### Table of density of states near the Fermi level and work function for films that contain titanium

The table lists the density of states near the Fermi level and work function of 16 films that contain titanium, which we calculate with LDA in SIESTA. Before these calculations, r2SCAN relaxes all crystal structures.

| crystal | crystal structure | film | DOS within 0.2 eV of the Fermi level (states/eV per atom) | work function (eV) |
|---|---|---|---|---|
| Ti4CO(110) | I4_1md | 4.9 Å | 1.379 | 2.835 |
| HfTi2CN2(010) | Imm2 | 8.7 Å | 0.290 | 3.205 |
| Ti3CN2(001) | I4/mmm | 19.1 Å | 0.345 | 3.253 |
| Ti3Sn(10-11) | P6_3/mmc | 3.4 Å | 1.605 | 3.406 |
| Zr2Ti2C3N(11-20) | R-3m | 4.7 Å | 0.420 | 3.596 |
| HfTiN2(100) | C2/m | 4.6 Å | 0.706 | 3.703 |
| TiNbB2(010) | Amm2 | 6.5 Å | 0.789 | 3.742 |
| TiTaNb2C4(110) | P4mm | 11.1 Å | 0.405 | 3.921 |
| Ti3Pb(0001) | P6_3/mmc | 7.1 Å | 1.916 | 4.039 |
| TiTaSi4(110) | F222 | 8.3 Å | 0.560 | 4.183 |
| Ti2MoGe2(100) | P4/mbm | 13.2 Å | 0.734 | 4.191 |
| TiTa2Si3Ge3(001) | C2 | 13.3 Å | 0.606 | 4.372 |
| TiNbSi4(001) | C2/m | 7.2 Å | 0.490 | 4.437 |
| TiRu(110) | CsCl type | 8.6 Å | 0.742 | 4.481 |
| TiWSi2(100) | Pmn2_1 | 6.0 Å | 0.682 | 4.499 |
| TiTaAl2C4(010) | C2/m | 4.6 Å | 0.501 | 4.645 |

- For these crystals, the work function tells us little about the density of states near the Fermi level: the two show no clear relation.
- The 4 crystals that contain nitrogen have a mean work function of 3.439 eV, the others one of 4.063 eV.
- TiTaAl2C4(010) has the largest work function in the table, 4.645 eV, and Ti4CO(110) has the smallest work function, 2.835 eV.